## Calculated minimum direct gap, formation energy and transverse speed of sound of crystals that contain oxygen

Calculations with r2SCAN in the unnamed code give the minimum direct gap, formation energy and transverse speed of sound for the 8 crystals that contain oxygen in the table below.

| crystal | structure | minimum direct gap (eV) | formation energy (eV/atom) | transverse speed of sound (km/s) |
|---|---|---|---|---|
| K3NaSe2O8 | P-3m1 | 4.704 | −1.540 | 2.546 |
| GaIn2BiO6 | R3 | 2.854 | −1.667 | 2.734 |
| LaTaO4 | P2/c | 4.697 | −3.519 | 2.865 |
| ScInO3 | R32 | 3.773 | −2.813 | 3.660 |
| KLaSn2O6 | Pmm2 | 2.859 | −2.370 | 3.870 |
| TaBO4 | I4_1/amd | 4.074 | −2.930 | 4.630 |
| MoO3 | ReO3 type | 1.281 | −1.954 | 5.299 |
| Al2MoO6 | P4_2/mnm | 1.220 | −2.717 | 5.360 |

As a rule of thumb, a larger minimum direct gap goes with a lower transverse speed of sound in this table, with some exceptions. One exception: TaBO4 has a larger minimum direct gap than GaIn2BiO6 (4.074 eV against 2.854 eV), while its transverse speed of sound is higher (4.630 km/s against 2.734 km/s). The minimum direct gap hardly differs between GaIn2BiO6 (2.854 eV) and KLaSn2O6 (2.859 eV). Their transverse speeds of sound, however, are quite different, 2.734 km/s against 3.870 km/s.